For 9 crystals that contain tellurium, the density of states near the Fermi level and formation energy given here come from vdW-DF-C09 calculations run in SIESTA 5.4.2.

| crystal | DOS within 0.2 eV of the Fermi level (states/eV per atom) | formation energy (eV/atom) |
|---|---|---|
| FePTe3 (C2/m) | 0.571 | 0.0719 |
| NiAsTe (Immm) | 0.625 | 0.0525 |
| CoTe2 (CdI2 type) | 0.565 | -0.1004 |
| Ga2Ge2Te5 (P-3m1) | 0.354 | -0.1824 |
| NiPdTe4 (P2/m) | 0.493 | -0.1830 |
| Cd3Te2Se (P-3m1) | 0.393 | -0.3285 |
| HfPtTe4 (P2/m) | 0.393 | -0.4454 |
| SrZrTe6 (Amm2) | 0.419 | -0.7406 |
| Ti2TeSe2S (Cm) | 0.298 | -1.2253 |

FePTe3 has the highest formation energy in the table (0.0719 eV/atom), and Ti2TeSe2S has the lowest formation energy (-1.2253 eV/atom). The density of states near the Fermi level tends to follow the formation energy: a higher formation energy usually comes with a higher density of states near the Fermi level. Compare Ga2Ge2Te5 with SrZrTe6: the formation energy is -0.1824 eV/atom against -0.7406 eV/atom, while the density of states near the Fermi level is 0.354 states/eV per atom against 0.419 states/eV per atom, so the density of states near the Fermi level of Ga2Ge2Te5 is lower despite its higher formation energy.